Here we collect 8 crystals of space group P3m1 and their elastic constant C11 and bulk modulus. Every value was calculated with PET-OMat-S, using UPET.

| crystal | C11 (GPa) | bulk modulus (GPa) |
|---|---|---|
| Si5Ge3PbC3 | 147.5 | 91.27 |
| AlGa5SbP5 | 123.1 | 67.68 |
| Al8P3N5 | 197.5 | 122.88 |
| ScAl3Ga2N6 | 314.7 | 171.18 |
| InAgSe2 | 60.7 | 41.47 |
| Si6Ge5Sn | 133.5 | 67.79 |
| Ga3BiSbP | 82.0 | 45.66 |
| Zn4TeS3 | 95.2 | 58.36 |

The highest bulk modulus in the table belongs to ScAl3Ga2N6 (171.18 GPa), the lowest bulk modulus to InAgSe2 (41.47 GPa). Every crystal has the same rank in elastic constant C11 as in bulk modulus.